Using PBEsol calculations run in VASP, the change in volume per atom and distance to the site's neighbours were determined for 8 point defects in crystals that contain gallium. The results are shown below.

| crystal | crystal structure | defect | change in volume (%) | mean distance to neighbours (Å) |
|---|---|---|---|---|
| GaInSbP | P3m1 | Hg-doped, cell of 36 atoms | -1.0 | 2.66 |
| GaB4P2N3 | R3m | Zn-doped, cell of 40 atoms | -0.3 | 1.93 |
| ScZnGaO4 | R3m | P-doped, cell of 28 atoms | 4.5 | 2.45 |
| GaSb | wurtzite | 5.56% Ge | 0.9 | 2.70 |
| Al2GaP3 | Imm2 | Si-doped, −2% biaxial strain in the (100) plane, cell of 30 atoms | -0.3 | 2.27 |
| AlGa3SbP3 | P3m1 | Mg-doped, cell of 32 atoms | 0.6 | 2.53 |
| AlGaB3N5 | R3m | Sn-doped, cell of 40 atoms | 2.8 | 2.01 |
| Al2Ga2Sb3P | Pm | 8.33% Sn | -0.3 | 2.63 |

At 4.5 %, the change in volume per atom of P-doped ScZnGaO4 is largest among these crystals, and at -1.0 %, that of Hg-doped GaInSbP is smallest. Here the distance to the site's neighbours varies without any evident dependence on the change in volume per atom. Taking the 5 crystals that contain phosphorus as one group, their mean change in volume per atom comes to -0.3 %, against 2.7 % for all other crystals in the table.